# Computed maximum shift of a host atom, defect formation energy and outward shift of the neighbours of point defects in crystals that contain silicon

The values in the table were obtained from PET-OMat-S calculations in UPET and cover the maximum shift of a host atom, defect formation energy and outward shift of the neighbours of 8 point defects in crystals that contain silicon.

\begin{tabular}{lrrrrr}
\hline
crystal & crystal structure & defect & max. shift of a host atom (Å) & defect formation energy (eV) & mean outward shift of neighbours (Å) \\
\hline
Si5GeSn2 & Amm2 & Si-on-Ge antisite, cell of 32 atoms & 0.04 & 0.01 & -0.04 \\
Si14GeSn & P-42m & Si vacancy (site 5 of 5), cell of 31 atoms & 0.10 & 3.57 & -0.10 \\
Si3Ge2C & P3m1 & C-on-Si antisite (next to 1 C), cell of 24 atoms & 0.33 & 1.23 & -0.33 \\
Si2Ge3C & P3m1 & C-on-Si antisite (site 1 of 2), cell of 24 atoms & 0.30 & 1.17 & -0.28 \\
BeCo2Si & Heusler & Co-on-Be antisite, cell of 32 atoms & 0.05 & 1.79 & 0.05 \\
Si7C & P-43m & C-on-Si antisite (next to 4 Si), cell of 32 atoms & 0.33 & -0.60 & -0.33 \\
SiGe & Cm & Ge vacancy (site 5 of 6), cell of 35 atoms & 0.42 & 3.14 & -0.31 \\
Ti2TaNbSi8 & Cm & Nb-on-Ti antisite, cell of 24 atoms & 0.04 & 0.46 & 0.03 \\
\hline
\end{tabular}

Among the crystals in the table, 3 contain carbon. Their mean outward shift of the neighbours came to −0.31 Å, while the remaining crystals averaged −0.07 Å. On the whole, the maximum shift of a host atom was smaller where the outward shift of the neighbours was larger, although the tendency was not strict. The Co-on-Be antisite in BeCo2Si did not follow this tendency. Its outward shift of the neighbours was larger than that of the Si-on-Ge antisite in Si5GeSn2 (0.05 Å against −0.04 Å), yet its maximum shift of a host atom was larger, at 0.05 Å against 0.04 Å. The defect energies were for neutral defects, with atoms added or removed by exchange with the pure elements.